**Calculated lattice parameter a and band gap of crystals of space group P4/mbm**

For 8 crystals of space group P4/mbm, lattice parameter a and band gap were calculated with LDA using SIESTA. The results are given below.

| crystal | a (Å) | band gap (eV) |
|---|---|---|
| LiTaO3 | 5.31 | 2.260 |
| SrTiO3 | 5.46 | 1.807 |
| LiNbO3 | 5.31 | 1.629 |
| AgNbO3 | 5.45 | 0.667 |
| GaTlTeSe | 8.10 | 0.371 |
| Y3Au2 | 7.99 | 0.000 |
| Sr2NbRuO6 | 5.55 | 0.000 |
| Sr2HfRuO6 | 5.51 | 0.000 |

Lattice parameter a and band gap tend to move in opposite directions here. Crystals with a larger lattice parameter a mostly show a smaller band gap. Compared with Sr2NbRuO6, GaTlTeSe has a larger lattice parameter a (8.10 Å against 5.55 Å) but a larger band gap (0.371 eV against 0.000 eV), contrary to the tendency. Of the crystals listed, 3 contain niobium. Their mean lattice parameter a is 5.44 Å, against 6.47 Å for the others.

LDA usually underestimates band gaps relative to measurement.